This table holds the calculated band gaps of 17 crystals with the cubic perovskite structure. The calculations were done in FLEUR at the WC level. The structures used here come from an earlier relaxation with r2SCAN. Unlike the other columns, the mean atomic mass is simply worked out from the formula.

| crystal | band gap (eV) | mean atomic mass (u) |
|---|---|---|
| SrHfO3 | 3.73 | 62.82 |
| BaZrO3 | 3.15 | 55.31 |
| KTaO3 | 2.14 | 53.61 |
| MgTiO3 | 1.73 | 24.03 |
| CsCdCl3 | 1.61 | 70.33 |
| CsSnCl3 | 0.74 | 71.59 |
| BaSnO3 | 0.73 | 60.81 |
| CsGeBr3 | 0.56 | 89.05 |
| BaZrS3 | 0.43 | 64.95 |
| KGeI3 | 0.38 | 98.49 |
| NaGeI3 | 0.32 | 95.26 |
| LaCrO3 | 0.23 | 47.78 |
| SrPbO3 | 0.00 | 68.56 |
| NiBiO3 | 0.00 | 63.13 |
| LaCuO3 | 0.00 | 50.09 |
| LaAgO3 | 0.00 | 58.96 |
| LaAuO3 | 0.00 | 76.78 |

SrHfO3 has a mean atomic mass of 62.82 u and NiBiO3 one of 63.13 u, nearly the same. The band gap, however, comes out as 3.73 eV for SrHfO3 and 0.00 eV for NiBiO3. There is no clear connection between the mean atomic mass and the band gap of these crystals. Among the entries, 4 crystals contain lanthanum. Their band gap averages 0.06 eV, and that of the other crystals 1.19 eV.